Using UPET at the PET-OMat-S level, we obtain the volume per atom and Young's modulus for 17 crystals that contain magnesium. The table below summarizes them.

```json
[
  {"crystal": "MgNiO2 (C2/m)", "volume per atom (Å³)": 9.5, "Young's modulus (GPa)": 245},
  {"crystal": "MgHf11Si8 (P4/m)", "volume per atom (Å³)": 18.0, "Young's modulus (GPa)": 225},
  {"crystal": "MgZn3O4 (Pm-3m)", "volume per atom (Å³)": 10.1, "Young's modulus (GPa)": 185},
  {"crystal": "MgCdNi4O8 (I-4m2)", "volume per atom (Å³)": 10.9, "Young's modulus (GPa)": 133},
  {"crystal": "Mg3ZnO4 (P-43m)", "volume per atom (Å³)": 12.3, "Young's modulus (GPa)": 128},
  {"crystal": "Mg3ZnN (Pm-3m)", "volume per atom (Å³)": 15.7, "Young's modulus (GPa)": 122},
  {"crystal": "Mg3PbS4 (Pm-3m)", "volume per atom (Å³)": 20.7, "Young's modulus (GPa)": 100},
  {"crystal": "Mg2Cu2SnSb (Pmn2_1)", "volume per atom (Å³)": 20.1, "Young's modulus (GPa)": 86},
  {"crystal": "MgZn2CdSe2S2 (P2)", "volume per atom (Å³)": 24.1, "Young's modulus (GPa)": 59},
  {"crystal": "Mg4GaInAg2S8 (Amm2)", "volume per atom (Å³)": 23.3, "Young's modulus (GPa)": 50},
  {"crystal": "Mg2Zn2Te3S (Pmm2)", "volume per atom (Å³)": 29.1, "Young's modulus (GPa)": 46},
  {"crystal": "Mg14ZnIn (Amm2)", "volume per atom (Å³)": 22.2, "Young's modulus (GPa)": 44},
  {"crystal": "Mg3Be2CdTe6 (Cm)", "volume per atom (Å³)": 30.5, "Young's modulus (GPa)": 43},
  {"crystal": "Mg3In (Cu3Au type)", "volume per atom (Å³)": 22.6, "Young's modulus (GPa)": 41},
  {"crystal": "La12Mg2InPb (P1)", "volume per atom (Å³)": 34.1, "Young's modulus (GPa)": 36},
  {"crystal": "Mg3Bi2 (P-3m1)", "volume per atom (Å³)": 28.7, "Young's modulus (GPa)": 34},
  {"crystal": "MgCdAsCl (P3m1)", "volume per atom (Å³)": 29.3, "Young's modulus (GPa)": 27}
]
```

The volume per atom and the Young's modulus largely run against each other: where the volume per atom is larger, the Young's modulus is usually lower. Compare MgZn2CdSe2S2 with Mg14ZnIn. The volume per atom of MgZn2CdSe2S2 is larger (24.1 Å³ against 22.2 Å³), while its Young's modulus is higher (59 GPa against 44 GPa). Among these crystals, MgNiO2 has the highest Young's modulus, 245 GPa, and MgCdAsCl the lowest, 27 GPa. If we separate the 4 crystals that contain oxygen from the rest, their mean Young's modulus is 173 GPa, against 70 GPa for the remainder. Calculations of this kind do not show whether all of these crystals can be made. Some of them exist only on paper.